**Tabulated mean nearest-neighbour distance, density and band gap of crystals of space group C2/m that contain nitrogen**

Calculations with HSE06, carried out in the unnamed plane-wave code, provide the mean nearest-neighbour distance, density and band gap of the 7 crystals of space group C2/m that contain nitrogen listed below.

\begin{tabular}{lrrr}
\hline
crystal & mean nearest-neighbour distance (Å) & density (g/cm³) & band gap (eV) \\
\hline
Y2C3N6 & 1.420 & 3.53 & 3.61 \\
Sc2Al2InN5 & 2.092 & 5.26 & 3.02 \\
Sc2Ga2InN5 & 2.150 & 6.37 & 3.16 \\
TaCd2N3 & 2.175 & 9.91 & 2.19 \\
Y3Sc2AlN6 & 2.227 & 5.17 & 1.27 \\
Y3Sc2GaN6 & 2.251 & 5.56 & 1.46 \\
Y3Sc2InN6 & 2.289 & 5.83 & 1.67 \\
\hline
\end{tabular}

As a rule, though not without exceptions, the crystals with the larger band gap are those with the smaller mean nearest-neighbour distance. One exception is Y3Sc2InN6, compared with Y3Sc2AlN6. Although the band gap of Y3Sc2InN6 is larger (1.67 eV against 1.27 eV), its mean nearest-neighbour distance (2.289 Å) is larger than that of Y3Sc2AlN6 (2.227 Å). Separating the 4 crystals that contain yttrium from the rest gives mean band gaps of 2.00 eV and 2.79 eV, respectively. Going down the group for the one changing element, the band gap increases consistently: Y3Sc2AlN6 1.27 eV, Y3Sc2GaN6 1.46 eV, Y3Sc2InN6 1.67 eV. The calculations say nothing about whether these crystals can be made, and some of them have so far existed only on paper.